### Results for cadmium-doped crystals, distance to the site's neighbours and substitution energy

Below you'll find distance to the site's neighbours and substitution energy of 17 cadmium-doped crystals, as calculated with r2SCAN in the unnamed code.

| crystal | crystal structure | defect | mean distance to neighbours (Å) | substitution energy (eV) |
|---|---|---|---|---|
| ZnAg2I4 | Pmn2_1 | Cd-doped, cell of 28 atoms | 2.8127 | -0.040 |
| In3Pd2 | P-3m1 | Cd-doped, cell of 30 atoms | 2.7883 | 0.215 |
| Ag2HgSnTe2Se2 | Fmm2 | Cd-doped, cell of 32 atoms | 2.7799 | -0.826 |
| ZrZn2 | cubic Laves | Cd-doped, cell of 24 atoms | 2.6668 | 0.609 |
| InHgAsSe | R3m | Cd-doped, cell of 28 atoms | 2.6324 | 1.029 |
| GaCuSiSe4 | I-4 | Cd-doped, cell of 35 atoms | 2.6231 | 0.853 |
| LaIrGe | I4_1md | Cd-doped, cell of 30 atoms | 2.6070 | 1.067 |
| AlAgHg2S4 | I-42m | Cd-doped, cell of 40 atoms | 2.5754 | -0.202 |
| AlFeCo2 | Heusler | Cd-doped, cell of 32 atoms | 2.5351 | 2.919 |
| CuInS2 | P-4m2 | Cd-doped, cell of 32 atoms | 2.5244 | 0.348 |
| Pt2Bi2O7 | Fd-3m | Cd-doped, cell of 44 atoms | 2.4446 | -0.436 |
| NaLi4F5 | I4/mmm | Cd-doped, cell of 50 atoms | 2.3667 | 5.739 |
| NbInO4 | P2/c | Cd-doped, cell of 24 atoms | 2.2516 | 3.375 |
| Ti2O3 | R-3c | Cd-doped, cell of 40 atoms | 2.2462 | 4.078 |
| SnO2 | Pbcn | Cd-doped, cell of 24 atoms | 2.1685 | 5.815 |
| GaAgO2 | Pna2_1 | Cd-doped, cell of 32 atoms | 2.1639 | 3.822 |
| SrTiO3 | I4/mcm | Cd-doped, cell of 40 atoms | 2.1299 | 10.758 |

Cd-doped SrTiO3 has the highest substitution energy here (10.758 eV), and Cd-doped Ag2HgSnTe2Se2 the lowest (-0.826 eV). There is a tendency for substitution energy and distance to the site's neighbours to move in opposite directions: where the substitution energy is higher, the distance to the site's neighbours is usually smaller. Against the tendency, Cd-doped InHgAsSe and Cd-doped Pt2Bi2O7 stand the other way round in distance to the site's neighbours: Cd-doped InHgAsSe has the higher substitution energy (1.029 eV vs. -0.436 eV), but a distance to the site's neighbours of 2.6324 Å, which is larger than 2.4446 Å. Mean substitution energy: 4.569 eV for the 6 crystals that contain oxygen, 1.065 eV for all the others. The defects are neutral, and their energies are for atoms exchanged with the pure elements.